The table below lists the Fermi velocity and volume per atom of 11 crystals of space group R-3m that contain lithium, calculated with r2SCAN in VASP. The column for the mean atomic mass is taken from the formula rather than from the calculations.

\begin{tabular}{lrrr}
\hline
crystal & mean Fermi velocity (×10⁵ m/s) & volume per atom (Å³) & mean atomic mass (u) \\
\hline
LiMoO2 & 6.8 & 8.914 & 33.7 \\
LiNiO2 & 1.8 & 8.282 & 24.4 \\
LiMoN2 & 3.7 & 9.625 & 32.7 \\
LiVO2 & 2.9 & 8.335 & 22.5 \\
LiBi & 10.1 & 23.980 & 108.0 \\
Li & 8.4 & 20.722 & 6.9 \\
LiMoSe2 & 3.2 & 17.893 & 65.2 \\
SrLi2Ga & 4.4 & 24.351 & 42.8 \\
LiIn & 9.7 & 21.301 & 60.9 \\
LiMoS2 & 4.0 & 15.406 & 41.8 \\
LiMoC2 & 4.6 & 10.556 & 31.7 \\
\hline
\end{tabular}

The highest Fermi velocity belongs to LiBi, and the lowest to LiNiO2. A larger volume per atom tends to come with a higher Fermi velocity in this table. It does not hold for LiMoSe2 and LiMoO2. Here the crystal with the larger volume per atom, LiMoSe2 (17.893 Å³ against 8.914 Å³), is also the one whose Fermi velocity is lower (3.2 ×10⁵ m/s against 6.8 ×10⁵ m/s).